The change in volume per atom and distance to the site's neighbours of 13 germanium-doped crystals were computed in UPET 0.3.1 at the PET-MAD-S 1.6 level and are listed here.

| crystal | crystal structure | defect | change in volume (%) | mean distance to neighbours (Å) |
|---|---|---|---|---|
| InBP2 | R3m | Ge-doped, cell of 28 atoms | -0.8 | 2.001 |
| Al2SbP | Ima2 | Ge-doped, cell of 32 atoms | 0.9 | 2.442 |
| RuO2 | P4_2/mnm | Ge-doped, cell of 24 atoms | -1.0 | 1.909 |
| SiC7 | P-43m | Ge-doped, cell of 32 atoms | 5.5 | 1.923 |
| In5As2P3 | R3m | Ge-doped, cell of 30 atoms | 0.2 | 2.573 |
| Ga3BiAs2 | Cm | Ge-doped, cell of 24 atoms | 0.8 | 2.629 |
| AlP | wurtzite | Ge-doped, cell of 36 atoms | 1.1 | 2.391 |
| Ti5Si3 | P6_3/mcm | Ge-doped, cell of 32 atoms | 0.3 | 2.742 |
| NaAlO2 | R-3m | Ge-doped, cell of 64 atoms | 1.1 | 1.926 |
| ZnCdPF | P-6m2 | Ge-doped, cell of 32 atoms | 1.0 | 2.481 |
| CaAl2 | cubic Laves | Ge-doped, cell of 24 atoms | -0.5 | 2.885 |
| Al2In2Sb3As | Pm | Ge-doped, cell of 32 atoms | 0.2 | 2.639 |
| Al3InSbP3 | Pmm2 | Ge-doped, cell of 32 atoms | -1.4 | 2.382 |

In this table, the change in volume per atom and the distance to the site's neighbours show no clear relation.